Calculated values of change in volume per atom and distance to the site's neighbours for 15 gallium-doped crystals follow. All runs used r2SCAN in the unnamed code.

| crystal | crystal structure | defect | change in volume (%) | mean distance to neighbours (Å) |
|---|---|---|---|---|
| ThCoSn | P-62m | Ga-doped, cell of 27 atoms | −1.220 | 3.0283 |
| Ti3AlC | Pm-3m | Ga-doped, cell of 40 atoms | −0.190 | 2.9347 |
| Cs2PtI6 | Fm-3m | Ga-doped, cell of 36 atoms | −0.536 | 2.8094 |
| Ru | hcp | Ga-doped, cell of 36 atoms | 0.213 | 2.7070 |
| CdHg3Te4 | Pmm2 | Ga-doped, cell of 32 atoms | −0.319 | 2.6941 |
| CuSn2Sb3 | Cc | Ga-doped, cell of 36 atoms | −1.444 | 2.6899 |
| TaW3Si8 | I4/mmm | Ga-doped, cell of 24 atoms | 0.789 | 2.6547 |
| Cd6TeSe5 | P3m1 | Ga-doped, cell of 36 atoms | −0.187 | 2.5550 |
| W2B | I4/mcm | Ga-doped, cell of 24 atoms | 2.996 | 2.4802 |
| SiGe | P-6m2 | Ga-doped, cell of 72 atoms | 0.112 | 2.4010 |
| Co4NiSi10 | R-3m | Ga-doped, cell of 45 atoms | 0.524 | 2.3738 |
| SiC | zinc blende | Ga-doped, cell of 54 atoms | 0.742 | 1.9945 |
| SiGeO4 | Cmmm | Ga-doped, cell of 48 atoms | 1.716 | 1.9298 |
| Zn3Al2SnO8 | Cm | Ga-doped, cell of 28 atoms | 1.151 | 1.9283 |
| Na2NiO2 | Immm | Ga-doped, cell of 35 atoms | 2.438 | 1.8964 |

Where the change in volume per atom is larger, the distance to the site's neighbours is mostly smaller. Compare Ga-doped Ti3AlC and Ga-doped CuSn2Sb3: the change in volume per atom is −0.190 % against −1.444 %, the distance to the site's neighbours 2.9347 Å against 2.6899 Å, so Ga-doped Ti3AlC combines a larger change in volume per atom with a distance to the site's neighbours that is larger.

Ga-doped TaW3Si8 and Ga-doped SiGe also deviate. The change in volume per atom of Ga-doped TaW3Si8 is larger (0.789 % against 0.112 %), but its distance to the site's neighbours, 2.6547 Å, is larger than the 2.4010 Å of Ga-doped SiGe. The 3 crystals that contain oxygen have a mean distance to the site's neighbours of 1.9182 Å, the others one of 2.6102 Å. The distance to the site's neighbours ranges from 1.8964 Å for Ga-doped Na2NiO2 to 3.0283 Å for Ga-doped ThCoSn.